Listed: Young's modulus, elastic constant C12 and lattice parameter a of 6 crystals of space group P-6m2 that contain sulfur, computed with SevenNet-0+D3(BJ) in SevenNet. Mean atomic masses are taken from the formulas, not from the calculations.

```
crystal	Young's modulus (GPa)	C12 (GPa)	a (Å)	mean atomic mass (u)
AlGaIn2S6	51	77	4.004	52
GaInS2	45	35	3.753	62
Ga2SeS	35	29	3.675	63
Al2SeS	33	22	3.600	41
WMoSe2S2	60	91	3.223	84
CrMoS4	74	106	3.100	46
```

At 74 GPa, the Young's modulus of CrMoS4 is the highest in the table. The lowest is that of Al2SeS, at 33 GPa. The order by elastic constant C12 and the order by Young's modulus coincide for every crystal in the table. The mean Young's modulus is 43 GPa for the 3 crystals that contain selenium and 57 GPa for all others.